Tabulated work function and maximum atomic spin moment of single layers

This table collects the work function and maximum atomic spin moment of 6 single layers. Each value was calculated in Quantum ESPRESSO with WC. The structures were taken from an earlier relaxation with PBEsol.

```
crystal	work function (eV)	max. spin moment of an atom (μB)
MgFeBr3Cl	5.09	3.42
TiVO4	6.26	0.77
NiCuBr4	5.89	1.35
CoNiBr4	5.69	2.43
VCl3	5.64	1.71
VCrCl6	5.80	2.65
```

Crystals with a larger maximum atomic spin moment tend to have a smaller work function. The comparison of VCrCl6 with VCl3 departs from the trend: the maximum atomic spin moment is 2.65 μB for VCrCl6 and 1.71 μB for VCl3, but the work function is 5.80 eV and 5.64 eV, so VCrCl6 has the larger value. The largest maximum atomic spin moment in the table belongs to MgFeBr3Cl (3.42 μB), the smallest to TiVO4 (0.77 μB).